In UPET, we ran PET-OMat-S calculations on 15 films that contain nitrogen. The table holds the resulting surface energy and mean nearest-neighbour distance.

```
crystal         crystal structure    film  surface energy (J/m²)  mean nearest-neighbour distance (Å)
HfNb2CN2(001)                Immm  14.1 Å                  1.799                               2.1827
Sr3AlN3(0001)              P6_3/m   5.3 Å                  0.468                               2.1728
TaNb2N3(10-10)              P-62m  13.4 Å                  2.282                               2.1599
Zr2TiN3(110)               I4/mmm   9.0 Å                  1.095                               2.1445
ZrHfN2(11-20)               P-6m2   6.3 Å                  1.894                               2.1300
WN(10-10)               NiAs type   4.9 Å                  0.803                               2.1215
ZrRuN2(11-20)                R-3m   6.6 Å                  2.366                               2.1119
TaW2N3(10-10)               P-62m   4.3 Å                  1.980                               2.0966
ScN(110)              zinc blende  10.3 Å                  1.508                               2.0684
Ta3N5(001)                   Cmcm  15.4 Å                  1.636                               1.9747
CrMoCN(11-20)               P-6m2   5.5 Å                  2.508                               1.9715
MgHfN2(110)                 I-42d   3.4 Å                  1.661                               1.9615
Ru2N(11-20)                  R-3m   4.1 Å                  1.496                               1.8558
MgSiN2(100)                Pna2_1  13.2 Å                  1.869                               1.7991
ZnSiN2(010)                Pna2_1   9.4 Å                  1.954                               1.7881
```

The largest mean nearest-neighbour distance in the table belongs to HfNb2CN2(001) and the smallest mean nearest-neighbour distance to ZnSiN2(010). The surface energy does not follow the mean nearest-neighbour distance in any clear way here.